This table collects PBE results for the formation energy, band gap, volume per atom and density of 8 crystals that contain sulfur. I performed the calculations with VASP 6.6.1.

```
crystal        structure  formation energy (eV/atom)  band gap (eV)  volume per atom (Å³)  density (g/cm³)
Mg2Zn3S5             R3m                       -1.04            2.3                 21.34            3.152
Mg6HgS7             R-3m                       -1.20            0.9                 18.42            3.675
ZnCo4NiS8          F-43m                       -0.46            0.0                 15.25            4.794
Cu2HgSiS4            I-4                       -0.37            0.6                 19.87            5.056
NaBiS2            P4/mmm                       -0.65            0.0                 23.31            5.273
Cd4Hg4Te3Se4S       Imm2                       -0.35            0.0                 32.11            6.409
CdHgTeS               P2                       -0.25            0.4                 28.26            6.943
InAuS2              C2/m                       -0.18            0.0                 21.01            7.426
```

As a rule, though not without exceptions, the crystals with a higher density are also those whose formation energy is higher. An exception: Mg6HgS7 has a higher density than Mg2Zn3S5 (3.675 g/cm³ against 3.152 g/cm³), yet its formation energy of -1.20 eV/atom is lower than the -1.04 eV/atom of Mg2Zn3S5.